Crystals of three elements: band gap, maximum zone-centre phonon frequency without LO shift and minimum optical phonon frequency

VASP calculations at the PBE level were carried out for 13 crystals of three elements, and the resulting band gap, maximum zone-centre phonon frequency without LO shift and minimum optical phonon frequency are tabulated below.

| crystal | band gap (eV) | max. phonon at Γ, no LO shift (cm⁻¹) | min. optical phonon at Γ (cm⁻¹) |
|---|---|---|---|
| TiWO4 (P2/c) | 0.000 | 723 | -89 |
| Ba3SiSe (Pm-3m) | 0.000 | 184 | -86 |
| Ca2NF (P-3m1) | 1.623 | 503 | -56 |
| Sc2GeS4 (I-4m2) | 0.517 | 308 | -43 |
| LiCuCl2 (P4/mmm) | 0.467 | 210 | 14 |
| Na2MgSn (P6_3/mmc) | 0.000 | 228 | 48 |
| SrGa2Pd2 (I4/mmm) | 0.000 | 194 | 62 |
| ScAlP2 (P3m1) | 1.649 | 380 | 74 |
| Al2Ga3P5 (I-4m2) | 1.569 | 448 | 79 |
| In2Ni3Sb2 (C2/m) | 0.000 | 211 | 85 |
| HfTi3O8 (P2) | 2.671 | 783 | 106 |
| TiAlRh2 (P4/mmm) | 0.000 | 301 | 106 |
| Al5GaN6 (P31m) | 3.622 | 709 | 202 |

The band gap is mostly larger where the maximum zone-centre phonon frequency without LO shift is higher. An exception is formed by TiWO4 and Sc2GeS4: the maximum zone-centre phonon frequency without LO shift of TiWO4 (723 cm⁻¹) is higher than that of Sc2GeS4 (308 cm⁻¹), yet its band gap (0.000 eV) is smaller than that of Sc2GeS4 (0.517 eV).

The phonon frequencies are tabulated with imaginary values given a negative sign. Any such value is to be read as a sign that the structure cannot remain stable in this form.